Calculations with LDA in SIESTA supplied the densities of states near the Fermi level shown here for 10 crystals that contain indium. Relaxation of the structures had been done with PBE ahead of these runs. The mean atomic mass needs no calculation beyond the formula itself.

```
crystal            DOS within 0.2 eV of the Fermi level (states/eV per atom)  mean atomic mass (u)
InAg (P4/mmm)                                                          0.361                111.34
Nb2InCoS2 (Pm)                                                         0.534                 70.61
NaYInAg (P4mm)                                                         0.650                 83.65
InAgAu3 (P3m1)                                                         0.326                162.72
InNi (CsCl type)                                                       0.473                 86.76
In3Pt2 (P-3m1)                                                         0.269                146.92
In3Ag5 (P-3m1)                                                         0.351                110.48
In3Ni2 (P-3m1)                                                         0.349                 92.37
In3Pd2 (P-3m1)                                                         0.316                111.46
Hf2InC (P6_3/mmc)                                                      0.249                120.95
```

As a rule, though not always, the entries with a higher density of states near the Fermi level show a lower mean atomic mass. InAg and In3Ni2 run against this tendency: InAg has the higher density of states near the Fermi level of the two (0.361 states/eV per atom against 0.349 states/eV per atom), yet its mean atomic mass is higher (111.34 u against 92.37 u). Along the series In3Ni2 0.349 states/eV per atom, In3Pd2 0.316 states/eV per atom, In3Pt2 0.269 states/eV per atom, only one element changes, moving down its group, and the density of states near the Fermi level falls at each step. Values of density of states near the Fermi level range from 0.249 states/eV per atom for Hf2InC up to 0.650 states/eV per atom for NaYInAg.